**Density of states near the Fermi level and work function of films that contain tantalum**

The table below covers 13 films that contain tantalum. The density of states near the Fermi level and work function in it were calculated with WC, using SIESTA 5.4.2. Before these calculations, the crystal structures had already been relaxed with PBEsol.

| crystal | crystal structure | film | DOS within 0.2 eV of the Fermi level (states/eV per atom) | work function (eV) |
|---|---|---|---|---|
| TaNbC2(11-20) | R-3m | 6.3 Å | 0.416 | 3.992 |
| Ta3CN2(010) | Amm2 | 4.6 Å | 1.004 | 4.141 |
| TiTa2C3(10-10) | P-3m1 | 10.8 Å | 0.295 | 4.108 |
| TiTaC2(11-20) | R-3m | 6.2 Å | 0.600 | 3.869 |
| ZrTa2C3(10-10) | P-3m1 | 5.5 Å | 0.521 | 4.189 |
| TaN(11-20) | WC type | 4.4 Å | 0.975 | 3.798 |
| Ta2C(001) | Pbcn | 5.4 Å | 0.837 | 3.354 |
| TaC(110) | zinc blende | 10.2 Å | 0.405 | 3.901 |
| CsTaTe3(10-10) | P6_3/mmc | 6.9 Å | 0.393 | 3.661 |
| TaVC(11-20) | P3m1 | 7.5 Å | 0.759 | 3.176 |
| TaW2Mo(001) | C2/c | 6.8 Å | 0.947 | 4.540 |
| Ta2RuW(110) | P4/mmm | 9.0 Å | 0.854 | 4.468 |
| TaNbN2(100) | Imm2 | 5.9 Å | 0.615 | 3.863 |

Knowing the work function of a crystal in this table doesn't really tell you much about its density of states near the Fermi level. Averaged over the 3 crystals that contain nitrogen, the density of states near the Fermi level is 0.865 states/eV per atom, while the others come to 0.603 states/eV per atom. Among these crystals, Ta3CN2(010) has the highest density of states near the Fermi level, 1.004 states/eV per atom, while TiTa2C3(10-10) has the lowest, 0.295 states/eV per atom.